Results for crystals of four elements: longitudinal speed of sound, density, elastic constant C44 and shear modulus

The table below lists longitudinal speed of sound, density, elastic constant C44 and shear modulus for 12 crystals of four elements, all calculated with PET-OMat-S in UPET 0.3.1.

| crystal | structure | longitudinal speed of sound (km/s) | density (g/cm³) | C44 (GPa) | shear modulus (GPa) |
|---|---|---|---|---|---|
| CrWMo2N4 | P-3m1 | 7.5 | 10.30 | 201.29 | 193.8 |
| HfTi2C2N | P-3m1 | 7.7 | 8.01 | 171.31 | 169.8 |
| CoNi2Cu2Rh | P3m1 | 5.5 | 9.49 | 66.77 | 79.3 |
| Ti2WSiC4 | P3m1 | 6.7 | 5.89 | 47.46 | 60.6 |
| AlFeBi2O6 | R3 | 4.8 | 8.16 | 47.71 | 55.7 |
| AlAgRhRu | F-43m | 5.0 | 9.52 | 87.97 | 49.7 |
| Al3GaSb2As2 | P-4m2 | 4.8 | 4.23 | 42.06 | 32.8 |
| MgZn5Se2S4 | P3m1 | 4.9 | 4.04 | 22.67 | 27.8 |
| InAg2BSe4 | I-4 | 3.7 | 5.65 | 21.13 | 17.4 |
| Zn2CdHgTe4 | I-4 | 3.2 | 6.03 | 23.79 | 17.2 |
| SnSb2Te2Se2 | R-3m | 3.3 | 6.34 | 25.86 | 16.5 |
| Mg2ZnCdTe4 | P3m1 | 3.5 | 4.53 | 11.70 | 13.9 |

- The shear modulus and the longitudinal speed of sound tend to go up together: where the shear modulus is higher, the longitudinal speed of sound is mostly higher as well.
- Look at Zn2CdHgTe4 and Mg2ZnCdTe4 to see that the rule is not strict: Zn2CdHgTe4 has a higher shear modulus (17.2 GPa against 13.9 GPa), but a lower longitudinal speed of sound (3.2 km/s against 3.5 km/s).
- Averaged over the 3 crystals that contain tellurium, the longitudinal speed of sound is 3.3 km/s, compared with 5.6 km/s for the rest.